Calculations with r2SCAN+rVV10 in VASP supplied the mean nearest-neighbour distances of the 13 crystals that contain niobium shown in the table. The column for mean atomic mass reflects only the formula of each crystal, not any calculated property.

```
crystal,mean nearest-neighbour distance (Å),mean atomic mass (u)
Ba2NbFeO6 (P4/mmm),2.1441,51.9
TiTaNb5N7 (I4mm),2.1698,56.5
Hf3NbO8 (P-4m2),2.0519,63.0
Ta2Nb2MoC5 (R-3m),2.2171,70.4
NbPb2BiO6 (Pmm2),2.0805,81.2
NbSe2 (P6_3/mmc),2.6020,83.6
NbSe2 (R-3m),2.6028,83.6
HfTa2NbC4 (Cmmm),2.2429,85.2
HfTa2NbN4 (P2/m),2.1957,86.2
NbMo (P4/mmm),2.6623,94.4
NbMo3 (Fm-3m),2.7542,95.2
HfNbW2Se8 (Pmm2),2.5614,105.9
NbAlOs2 (Heusler),2.6845,125.1
```

A larger mean nearest-neighbour distance tends to go with a higher mean atomic mass, although not in every case. NbSe2 (P6_3/mmc) has a larger mean nearest-neighbour distance than HfTa2NbN4 (2.6020 Å against 2.1957 Å), yet its mean atomic mass is lower, at 83.6 u against 86.2 u.

Another counterexample is Ba2NbFeO6, whose mean nearest-neighbour distance is larger than that of Hf3NbO8 (2.1441 Å against 2.0519 Å), while its mean atomic mass, at 51.9 u, is lower than the 63.0 u of Hf3NbO8. The mean nearest-neighbour distance ranges from 2.0519 Å for Hf3NbO8 to 2.7542 Å for NbMo3. TiTaNb5N7 and HfTa2NbN4 have nearly the same mean nearest-neighbour distance (2.1698 Å and 2.1957 Å) but clearly different values of the mean atomic mass, at 56.5 u and 86.2 u.